We calculate band gap, electron affinity, ionisation energy and surface energy for 10 films with (010) faces with PBEsol, using GPAW 26.7.0, and list them below.

| crystal | crystal structure | film | band gap (eV) | electron affinity (eV) | ionisation energy (eV) | surface energy (J/m²) |
|---|---|---|---|---|---|---|
| ZrO2(010) | P2_1/c | 7.8 Å | 2.13 | 1.51 | 3.646 | 2.5 |
| HfTiO4(010) | Pc | 9.4 Å | 2.96 | 4.66 | 7.620 | 1.1 |
| Mg2SnO4(010) | Pbam | 9.8 Å | 3.06 | 3.65 | 6.712 | 1.1 |
| RbYCdAs2(010) | Cmc2_1 | 22.5 Å | 0.41 | 3.09 | 3.495 | 0.9 |
| Ga2HgSe2(010) | C2/m | 5.6 Å | 0.71 | 4.44 | 5.146 | 0.5 |
| Li2Ga2Se3S(010) | Cm | 5.9 Å | 1.53 | 4.27 | 5.803 | 0.3 |
| RbK5Cl6(010) | C2/m | 6.7 Å | 4.14 | 1.54 | 5.679 | 0.3 |
| ZnInAgTe3(010) | Cm | 8.9 Å | 1.18 | 3.89 | 5.073 | 0.3 |
| Cd4Te2SeS(010) | Cm | 4.4 Å | 1.98 | 3.62 | 5.607 | 0.2 |
| RbInBr4(010) | P2_1/c | 10.8 Å | 2.21 | 4.29 | 6.492 | 0.1 |

A higher ionisation energy mostly goes with a larger band gap. Compare HfTiO4(010) with RbK5Cl6(010): the ionisation energy of HfTiO4(010) is higher at 7.620 eV (against 5.679 eV), but its band gap of 2.96 eV is smaller than the 4.14 eV of RbK5Cl6(010).